Gathered in the table are 20 crystals that contain hafnium, together with their Young's modulus, formation energy and longitudinal speed of sound as calculated with SevenNet 0.13.0 using SevenNet-l3i5+D3(BJ). Unlike the other entries, the mean atomic mass is taken from the formula rather than from the calculations.

| crystal | mean atomic mass (u) | Young's modulus (GPa) | formation energy (eV/atom) | longitudinal speed of sound (km/s) |
|---|---|---|---|---|
| Hf2NiPtGe2 (P-4m2) | 126.0 | 127.63 | -0.868 | 4.4 |
| Hf3TiSe8 (P1) | 101.3 | 72.39 | -1.143 | 3.6 |
| HfO2 (P2_1/c) | 70.2 | 243.37 | -3.626 | 5.5 |
| ZrHf3O8 (P1) | 62.9 | 233.55 | -3.570 | 5.7 |
| SrCaHf2O6 (Imm2) | 58.1 | 216.80 | -3.479 | 6.2 |
| HfSiC2 (R3m) | 57.6 | 135.97 | -0.066 | 5.6 |
| HfSiC2 (P3m1) | 57.6 | 114.49 | -0.047 | 5.6 |
| RbHf2AlO6 (P4/mmm) | 56.5 | 209.81 | -2.958 | 6.3 |
| ZrHfO4 (P2_1/c) | 55.6 | 236.13 | -3.459 | 6.8 |
| ZrHfO4 (Pmmn) | 55.6 | 155.56 | -3.476 | 5.6 |
| ZrHfSn2O8 (C222) | 52.9 | 109.19 | -2.536 | 5.9 |
| Hf2SiSnO8 (P-1) | 52.6 | 270.28 | -2.818 | 6.7 |
| HfGeO4 (P2/c) | 52.5 | 142.99 | -2.557 | 5.9 |
| HfZn2SnO6 (R3) | 52.4 | 187.31 | -2.148 | 6.0 |
| Y2HfTiO7 (Imma) | 46.9 | 239.77 | -3.509 | 7.0 |
| HfSiO4 (P2) | 45.1 | 36.31 | -3.045 | 3.3 |
| Ca4HfSn3O12 (P-1) | 44.3 | 207.38 | -2.664 | 6.7 |
| Na2HfZnO4 (C2/m) | 44.2 | 143.16 | -2.375 | 5.4 |
| HfZn4SiO8 (I-4) | 42.6 | 79.13 | -2.097 | 5.2 |
| ZrHf2Si3O12 (P1) | 40.2 | 38.81 | -3.006 | 3.8 |

At one end of the range of longitudinal speeds of sound stands Y2HfTiO7 with 7.0 km/s, at the other HfSiO4 with 3.3 km/s. Taken together, the entries show the longitudinal speed of sound growing with the Young's modulus in most cases, so that a higher Young's modulus mostly goes with a higher longitudinal speed of sound. One pair that goes against it is HfO2 and HfZn2SnO6. Although HfO2 has the higher Young's modulus, 243.37 GPa compared with 187.31 GPa, its longitudinal speed of sound of 5.5 km/s is lower than the 6.0 km/s of HfZn2SnO6. A further exception is found in Na2HfZnO4 and ZrHfSn2O8: Na2HfZnO4 has the higher Young's modulus (143.16 GPa against 109.19 GPa), yet its longitudinal speed of sound of 5.4 km/s is lower than the 5.9 km/s of ZrHfSn2O8. A similar Young's modulus does not guarantee a similar longitudinal speed of sound: HfO2 and Y2HfTiO7, with 243.37 GPa and 239.77 GPa, have longitudinal speeds of sound of 5.5 km/s and 7.0 km/s. A mean longitudinal speed of sound of 6.3 km/s is found for the 4 crystals that contain tin, whereas the others reach an average of 5.4 km/s.